## Volume per atom and maximum atomic spin moment across a set of crystals of space group C2/m

The table gives calculated values of the volume per atom and maximum atomic spin moment for 7 crystals of space group C2/m. The calculations were done in VASP 6.6.1 with PBE. It should be said that the mean atomic mass is taken from the formula and not from the calculations.

```
crystal	mean atomic mass (u)	volume per atom (Å³)	max. spin moment of an atom (μB)
La2Mn17C2	59	12.9	2.7
TiNb2VO8	34	11.3	1.8
Na2VF6	23	14.4	1.0
K4GaNi8	54	19.0	0.6
Y8Co5C12	46	14.1	0.0
Zr2NiSiP	60	15.7	0.0
Ba3Li2Ni2Sn8	100	26.5	0.0
```

Crystals with a larger volume per atom mostly have a smaller maximum atomic spin moment, although this is a tendency and not a strict rule. K4GaNi8 departs from this tendency: its volume per atom is larger than that of Y8Co5C12 (19.0 Å³ against 14.1 Å³), yet its maximum atomic spin moment is larger (0.6 μB against 0.0 μB).

The largest volume per atom is found for Ba3Li2Ni2Sn8 and the smallest for TiNb2VO8, with values of 26.5 Å³ and 11.3 Å³. The 3 crystals that contain nickel have a mean volume per atom of 20.4 Å³, while the others have a mean volume per atom of 13.2 Å³.